**Formation energy, mean nearest-neighbour distance and density of crystals that contain strontium**

This table covers 9 crystals that contain strontium. It gives their formation energy, mean nearest-neighbour distance and density, calculated with HSE06. The program was the unnamed code. Unlike the other columns, the mean atomic mass follows from the formula.

| crystal | structure | mean atomic mass (u) | formation energy (eV/atom) | mean nearest-neighbour distance (Å) | density (g/cm³) |
|---|---|---|---|---|---|
| Sr2ZnWO6 | I4/m | 52 | -2.502 | 2.06 | 6.918 |
| SrRhGe3 | I4mm | 82 | -0.635 | 2.60 | 6.779 |
| BaSrAgSbO6 | I-4 | 55 | -1.670 | 2.12 | 6.559 |
| Sr2SiO4 | I4/mmm | 38 | -2.884 | 2.02 | 5.310 |
| BaSr3Sb2O | I4mm | 94 | -1.725 | 2.91 | 4.891 |
| KSrZr2O6 | P4/mmm | 41 | -2.867 | 2.24 | 4.690 |
| SrNiS3 | P6_3/mmc | 48 | -0.928 | 2.45 | 3.952 |
| SrO2 | Cmcm | 40 | -1.892 | 1.82 | 3.814 |
| SrMg2As2 | P-3m1 | 57 | -1.104 | 2.78 | 3.793 |

There is a positive tendency. Where the mean nearest-neighbour distance is larger, the mean atomic mass is mostly higher too. Compare KSrZr2O6 and Sr2ZnWO6. The mean nearest-neighbour distance of KSrZr2O6 is larger: 2.24 Å against 2.06 Å. But its mean atomic mass is lower: 41 u against 52 u. The mean nearest-neighbour distance ranges from 1.82 Å for SrO2 to 2.91 Å for BaSr3Sb2O.